**Volume per atom, formation energy and density of crystals that contain hafnium**

The volume per atom, formation energy and density shown here for 8 crystals that contain hafnium were obtained by calculation, with MS-PBEl as the method and VASP 6.6.1 as the program. Unlike the other columns, the mean atomic mass needs no calculation beyond the chemical formula.

| crystal | volume per atom (Å³) | formation energy (eV/atom) | mean atomic mass (u) | density (g/cm³) |
|---|---|---|---|---|
| Hf3TaSiGe (Aem2) | 17.95 | -0.6441 | 136 | 12.601 |
| Hf6Ta2Si2GeC (C2) | 16.91 | -0.4659 | 131 | 12.874 |
| Hf3TaSiC (Aem2) | 15.84 | -0.3947 | 126 | 13.217 |
| Hf3AlN (Cmcm) | 16.58 | -0.9321 | 115 | 11.549 |
| Hf2AlSi2 (Immm) | 16.63 | -0.6016 | 88 | 8.792 |
| HfNi2Si2 (I4/mmm) | 13.33 | -0.7208 | 70 | 8.772 |
| HfGe2N4 (I-42d) | 11.77 | -0.3973 | 54 | 7.657 |
| HfTiO4 (I-4m2) | 12.85 | -3.2698 | 48 | 6.252 |

No crystal in the table exceeds Hf3TaSiGe in volume per atom, which reaches 17.95 Å³ there, and none falls below HfGe2N4, at 11.77 Å³. There is a tendency here: where the mean atomic mass is higher, the volume per atom is mostly larger as well. The tendency does not always hold. For Hf3TaSiC the mean atomic mass is 126 u, for Hf2AlSi2 it is 88 u. The volume per atom of Hf3TaSiC is 15.84 Å³, which is smaller than the 16.63 Å³ of Hf2AlSi2. Grouping by whether they contain tantalum, we find a mean volume per atom of 16.90 Å³ for the 3 that do and 14.23 Å³ for those that do not.

A calculation of this kind does not establish that each crystal can be made, and some of these are known only on paper.